This table brings together 8 films that contain sulfur and their minimum direct gap, electron affinity and ionisation energy. The numbers come from r2SCAN calculations run in VASP. For the geometry, we relied on structures that had already been relaxed with PBE.

| crystal | crystal structure | film | minimum direct gap (eV) | electron affinity (eV) | ionisation energy (eV) |
|---|---|---|---|---|---|
| MgBe2Pb2S5(100) | C2/m | 12.9 Å | 1.83 | 4.47 | 5.589 |
| BiSI(010) | Pnma | 6.2 Å | 1.87 | 3.98 | 5.832 |
| Mg3Zn3Se5S(010) | Cm | 18.5 Å | 2.50 | 3.80 | 6.306 |
| BaSeS(010) | Cc | 4.9 Å | 2.05 | 3.48 | 5.497 |
| KSbS2(001) | C2/c | 8.9 Å | 1.68 | 3.16 | 4.840 |
| ZnS(11-20) | R3m | 3.8 Å | 3.50 | 3.01 | 6.503 |
| ScTlS2(11-20) | P6_3/mmc | 7.6 Å | 2.13 | 2.81 | 4.934 |
| La2Se2S(11-20) | P-6m2 | 7.0 Å | 1.09 | 2.54 | 3.636 |

On the whole, crystals with a larger minimum direct gap also have a higher ionisation energy, though not every pair follows this. Not every crystal fits, though. ScTlS2(11-20) has a larger minimum direct gap than MgBe2Pb2S5(100) (2.13 eV against 1.83 eV), yet a lower ionisation energy (4.934 eV against 5.589 eV). No crystal here goes above the minimum direct gap of ZnS(11-20), which is 3.50 eV, or below that of La2Se2S(11-20), which is 1.09 eV.